Band gap, transverse speed of sound and longitudinal speed of sound of crystals that contain strontium

Each row is one of 11 crystals that contain strontium, with its band gap, transverse speed of sound and longitudinal speed of sound as calculated with r2SCAN in VASP.

| crystal | band gap (eV) | transverse speed of sound (km/s) | longitudinal speed of sound (km/s) |
|---|---|---|---|
| Sr2TiSnO6 (Fm-3m) | 3.57 | 4.3 | 7.459 |
| SrZrO3 (P4/mbm) | 3.81 | 4.3 | 7.331 |
| BaSrNb2O6 (Fm-3m) | 0.00 | 3.9 | 7.062 |
| Sr3MgO4 (Pm-3m) | 2.70 | 3.8 | 6.415 |
| SrCuO2 (P4/mmm) | 0.00 | 3.5 | 6.187 |
| SrMgSi (P4/nmm) | 0.00 | 3.4 | 5.522 |
| SrAgO2 (P4/mmm) | 0.00 | 2.9 | 5.280 |
| SrCa2AsBr3 (P4/mmm) | 1.72 | 2.5 | 4.308 |
| SrPd2O6 (P-31m) | 0.00 | 2.5 | 5.214 |
| SrAuO2 (P4/mmm) | 0.00 | 2.4 | 4.520 |
| BaSrCl4 (P4/mmm) | 5.69 | 2.0 | 4.022 |

If we look down the longitudinal speed of sound column, Sr2TiSnO6 has the highest longitudinal speed of sound, 7.459 km/s, while BaSrCl4 has the lowest longitudinal speed of sound, 4.022 km/s. There's a trend here: go to a higher transverse speed of sound and the longitudinal speed of sound tends to be higher too. Not every pair fits. With 2.5 km/s, SrCa2AsBr3 has a higher transverse speed of sound than SrAuO2 (2.4 km/s), and still its longitudinal speed of sound of 4.308 km/s is lower than that of SrAuO2, 4.520 km/s.